## Crystals of two elements: density of states near the Fermi level and volume per atom

Below, 7 crystals of two elements are listed together with their density of states near the Fermi level and volume per atom. All values were computed in SIESTA 5.4.2 with PBE.

\begin{tabular}{lrr}
\hline
crystal & DOS within 0.2 eV of the Fermi level (states/eV per atom) & volume per atom (Å³) \\
\hline
NbO2 (rutile) & 0.5 & 12.01 \\
AlPt (CsCl type) & 0.3 & 14.78 \\
NbW3 (Cu3Au type) & 1.5 & 17.00 \\
Ag3Au (R-3m) & 0.3 & 18.00 \\
HfMo2 (cubic Laves) & 0.5 & 18.17 \\
Sc2Al (P6\_3/mmc) & 1.2 & 21.41 \\
Ga5Bi (R-3m) & 0.4 & 23.69 \\
\hline
\end{tabular}

With 23.69 Å³, Ga5Bi has the largest volume per atom of all entries, whereas the volume per atom of NbO2, 12.01 Å³, is the smallest. Neither a rising nor a falling trend of the volume per atom with the density of states near the Fermi level can be identified in these data.

PBE usually gives volumes slightly larger than measured, and therefore densities that are slightly too low.